Point defects in crystals that contain nitrogen: outward shift of the neighbours, maximum gap near the Fermi level and maximum atomic spin moment

This table gathers 11 point defects in crystals that contain nitrogen and gives the outward shift of the neighbours, maximum gap near the Fermi level and maximum atomic spin moment of each, as r2SCAN predicts them in VASP.

```
crystal,crystal structure,defect,mean outward shift of neighbours (Å),max. gap near the Fermi level (eV),max. spin moment of an atom (μB)
Zr3Si3N8,R3,"N vacancy (next to 2 Si), cell of 27 atoms",0.10,0.6,0.1
Si3N4,P6_3/m,"N vacancy (site 1 of 2), cell of 27 atoms",-0.08,2.5,0.1
AlGaB4N6,Cm,"N vacancy (site 4 of 6), cell of 35 atoms",0.18,1.5,0.2
Si3Ge3N8,C2,"N vacancy (site 3 of 4), cell of 27 atoms",-0.04,1.2,0.2
AlBN2,R3m,"N vacancy (next to 1 B), cell of 27 atoms",0.55,2.0,0.2
KMgScN2,P-4m2,"Mg vacancy, cell of 39 atoms",0.17,1.5,0.3
SiGeSnN4,Imma,"Sn vacancy, cell of 27 atoms",0.20,0.4,0.4
InAlN2,P3m1,"In vacancy, cell of 35 atoms",0.04,0.4,0.5
GaAlN2,P3m1,"Al vacancy (site 1 of 2), cell of 31 atoms",0.22,1.3,0.5
GaInN2,P3m1,"In vacancy, cell of 35 atoms",0.06,0.4,0.6
LiSi2N3,Cmc2_1,"Si vacancy, cell of 35 atoms",0.16,4.2,1.1
```

The N vacancy in AlBN2 has the largest outward shift of the neighbours in the table, 0.55 Å, while the N vacancy in Si3N4 has the smallest, -0.08 Å. The maximum atomic spin moment and the outward shift of the neighbours show no clear relation in this table. On average, the outward shift of the neighbours comes to 0.25 Å for the 4 crystals that contain aluminium and to 0.08 Å for the rest.